### Calculated minimum direct gap and ionisation energy for films with (100) faces

For 9 films with (100) faces I give here the minimum direct gap and ionisation energy. The values come from my own calculations with PBE, run in CP2K. The structures used here had been relaxed beforehand with PBEsol, not with the method of the calculations themselves.

\begin{tabular}{lrrrr}
\hline
crystal & crystal structure & film & minimum direct gap (eV) & ionisation energy (eV) \\
\hline
SiGe4Sn(100) & Imm2 & 8.2 Å, H-capped & 0.767 & 4.5 \\
Ga3SbAs2(100) & I-4m2 & 8.2 Å & 0.672 & 4.6 \\
Si2GeC(100) & Pmn2\_1 & 8.1 Å & 0.483 & 5.0 \\
Zn2CdTe3(100) & I-4m2 & 8.8 Å & 1.682 & 5.1 \\
Si3GeC2(100) & Imm2 & 7.8 Å & 0.281 & 5.2 \\
HfTiO4(100) & C2/m & 5.0 Å & 2.408 & 5.9 \\
ZnCl2(100) & Pna2\_1 & 6.4 Å & 4.431 & 7.4 \\
ZrTiO4(100) & C2 & 9.7 Å & 3.006 & 7.6 \\
NbAlO4(100) & C2/m & 17.4 Å & 3.278 & 7.7 \\
\hline
\end{tabular}

I find the largest minimum direct gap for ZnCl2(100) and the smallest for Si3GeC2(100), at 4.431 eV and 0.281 eV respectively. A higher ionisation energy mostly goes with a larger minimum direct gap in this table. The tendency does not hold for Si3GeC2(100) and SiGe4Sn(100): with 5.2 eV the ionisation energy of Si3GeC2(100) is higher than the 4.5 eV of SiGe4Sn(100), while the minimum direct gap of Si3GeC2(100), 0.281 eV, is smaller than that of SiGe4Sn(100), 0.767 eV. A mean minimum direct gap of 0.510 eV for the 3 crystals that contain germanium stands against a mean of 2.579 eV for all others.